# Computed net spin moment per atom and density of states near the Fermi level: crystals of two elements

Listed below are 9 crystals of two elements together with their net spin moment per atom and density of states near the Fermi level. All values were calculated with LDA using Elk. The calculations were done on structures that had previously been relaxed with PBE.

```
crystal   structure  net moment per atom (μB)  DOS within 0.2 eV of the Fermi level (states/eV per atom)
GdZn      CsCl type                       3.6                                                      1.232
FeRh      CsCl type                       2.1                                                      1.093
MnCd      CsCl type                       1.8                                                      0.993
AlFe3         Fm-3m                       1.5                                                      0.928
FePt3    Cu3Au type                       1.0                                                      1.218
Mn3Al         Fm-3m                       0.4                                                      1.564
FeIr3    Cu3Au type                       0.4                                                      1.514
TiCo      CsCl type                       0.3                                                      1.300
Co2Rh     CdI2 type                       0.0                                                      2.396
```

A tendency can be seen for the net spin moment per atom to be smaller in crystals whose density of states near the Fermi level is higher. GdZn and AlFe3 go against this. Although the density of states near the Fermi level of GdZn (1.232 states/eV per atom) is higher than that of AlFe3 (0.928 states/eV per atom), a larger net spin moment per atom is obtained for GdZn: 3.6 μB against 1.5 μB. The density of states near the Fermi level of GdZn, 1.232 states/eV per atom, is close to that of FePt3, 1.218 states/eV per atom. The net spin moment per atom, however, is 3.6 μB for GdZn and 1.0 μB for FePt3.